# Table of substitution energy, distance to the site's neighbours and change in volume per atom for zinc-doped crystals that contain antimony

For 11 zinc-doped crystals that contain antimony we calculated the substitution energy, distance to the site's neighbours and change in volume per atom with PBE, using VASP 6.6.1, and the results are collected in the following table.

```
crystal     crystal structure                                                               defect  substitution energy (eV)  mean distance to neighbours (Å)  change in volume (%)
In6SbP5                    Pm                                           Zn-doped, cell of 24 atoms                      0.32                           2.4422                 −2.55
GaB2Sb2As                P3m1                                           Zn-doped, cell of 24 atoms                     −1.95                           2.4851                  3.32
Ga3SbAs2                I-4m2                                           Zn-doped, cell of 30 atoms                      0.46                           2.4960                 −0.95
Al3SbAs2                 Imm2                                           Zn-doped, cell of 30 atoms                      0.83                           2.5334                 −0.25
AlIn2Sb2As               Imm2  Zn-doped, −4.5% biaxial strain in the (001) plane, cell of 30 atoms                      0.43                           2.5777                 −0.02
GaAlSb2                 P-4m2                                           Zn-doped, cell of 32 atoms                      0.38                           2.6555                 −0.36
AlGaInSb3                P3m1   Zn-doped, +1% biaxial strain in the (0001) plane, cell of 24 atoms                      0.33                           2.6808                 −0.69
AlIn5Sb6                   Cm                                           Zn-doped, cell of 24 atoms                      0.38                           2.6889                 −2.46
InSb                 wurtzite                                           Zn-doped, cell of 36 atoms                      0.38                           2.6989                 −1.40
AlIn3BiSb3                R3m                                           Zn-doped, cell of 32 atoms                      0.26                           2.7260                 −0.51
Mg2CuAgSb2                R3m                                           Zn-doped, cell of 24 atoms                      0.58                           2.8381                  1.90
```

Of the crystals in the table, Zn-doped Al3SbAs2 has the highest substitution energy, at 0.83 eV, and Zn-doped GaB2Sb2As has the lowest substitution energy, at −1.95 eV. In this table the change in volume per atom and the substitution energy are not related in any clear way. If we split the table, the 4 crystals that contain gallium come to a mean substitution energy of −0.19 eV, compared with 0.45 eV for the others. We treat the defects as neutral and take their energies relative to the pure elements, with which the atoms are exchanged.